## Calculated volume per atom and formation energy for crystals of space group Cmcm

For 10 crystals of space group Cmcm, we calculated the volume per atom and formation energy with PBE in GPAW 26.7.0, and the results are listed in the table. The mean atomic mass in the table is not a calculated result. It follows directly from the chemical formula.

```
crystal	mean atomic mass (u)	volume per atom (Å³)	formation energy (eV/atom)
Na3TiF8	22.4	15.0	-2.80
Na3ZrF8	26.0	16.2	-2.94
YAl2N3	30.8	11.0	-1.05
Na3HfF8	33.3	16.2	-2.94
SiGe2	57.8	22.7	0.03
SiGe3	61.5	23.0	0.02
YAlGe	62.8	20.5	-0.67
SrBiClO2	72.8	20.9	-2.02
YGe	80.8	22.9	-0.91
NaHf2CuSe5	93.2	24.4	-1.16
```

Of all the crystals listed, NaHf2CuSe5 has the largest volume per atom (24.4 Å³) and YAl2N3 the smallest (11.0 Å³). A higher mean atomic mass usually goes with a larger volume per atom in this table. This is a tendency, and it has exceptions. The tendency does not hold everywhere. Take YAlGe and SiGe2: YAlGe has the higher mean atomic mass, 62.8 u against 57.8 u, but its volume per atom of 20.5 Å³ is smaller than the 22.7 Å³ of SiGe2. The 4 crystals that contain germanium have a mean volume per atom of 22.3 Å³. For the others the mean is 17.3 Å³.